Crystals that contain hafnium: volume per atom, formation energy and density

What follows are calculated volume per atom, formation energy and density for 15 crystals that contain hafnium. I did the calculations in SevenNet 0.13.0 at the SevenNet-l3i5 level. The mean atomic mass is not something I calculated. It follows directly from the formula.

<table>
<tr><th>crystal</th><th>structure</th><th>volume per atom (Å³)</th><th>formation energy (eV/atom)</th><th>mean atomic mass (u)</th><th>density (g/cm³)</th></tr>
<tr><td>Hf2VC3</td><td>P-3m1</td><td>11.38</td><td>-0.7712</td><td>73.99</td><td>10.8</td></tr>
<tr><td>Hf2N2O</td><td>C2/c</td><td>12.62</td><td>-2.2170</td><td>80.20</td><td>10.5</td></tr>
<tr><td>Zr3Hf3O2</td><td>P321</td><td>17.93</td><td>-1.3759</td><td>105.14</td><td>9.7</td></tr>
<tr><td>HfSnPb2O6</td><td>P4mm</td><td>14.38</td><td>-1.9761</td><td>80.76</td><td>9.3</td></tr>
<tr><td>ZrHfO4</td><td>R-3m</td><td>11.14</td><td>-3.3711</td><td>55.62</td><td>8.3</td></tr>
<tr><td>HfCd4SnO8</td><td>P2/m</td><td>13.32</td><td>-1.6993</td><td>62.49</td><td>7.8</td></tr>
<tr><td>Hf3SiGe2Sn2O16</td><td>Pmm2</td><td>11.38</td><td>-2.3646</td><td>50.09</td><td>7.3</td></tr>
<tr><td>HfTiSi2</td><td>Pmc2_1</td><td>16.20</td><td>-0.7856</td><td>70.63</td><td>7.2</td></tr>
<tr><td>HfGe3O8</td><td>P2/m</td><td>10.47</td><td>-2.0486</td><td>43.70</td><td>6.9</td></tr>
<tr><td>HfTiO4</td><td>Cmmm</td><td>11.71</td><td>-3.2456</td><td>48.39</td><td>6.9</td></tr>
<tr><td>HfSiO4</td><td>I-4m2</td><td>11.53</td><td>-2.8887</td><td>45.10</td><td>6.5</td></tr>
<tr><td>Zr2HfTi3H6</td><td>Pm</td><td>11.54</td><td>-0.4131</td><td>42.55</td><td>6.1</td></tr>
<tr><td>HfTi2GeO8</td><td>Pmmm</td><td>10.98</td><td>-2.7505</td><td>39.57</td><td>6.0</td></tr>
<tr><td>Ba3Hf3Al2As2</td><td>P-4m2</td><td>37.70</td><td>0.0118</td><td>115.13</td><td>5.1</td></tr>
<tr><td>Zr2HfTiS2O6</td><td>C2</td><td>17.23</td><td>-2.6217</td><td>47.41</td><td>4.6</td></tr>
</table>

The spread in volume per atom is set by Ba3Hf3Al2As2, at 37.70 Å³, and HfGe3O8, at 10.47 Å³. Where the mean atomic mass is higher, the volume per atom is mostly larger as well. I'd point out Hf2VC3 and Zr2HfTiS2O6 as a counterexample. Hf2VC3 has a mean atomic mass of 73.99 u and Zr2HfTiS2O6 one of 47.41 u, while their volumes per atom are 11.38 Å³ and 17.23 Å³, so the volume per atom of Hf2VC3 is smaller. The 11 crystals that contain oxygen have a mean volume per atom of 12.97 Å³. For the others it is 19.21 Å³.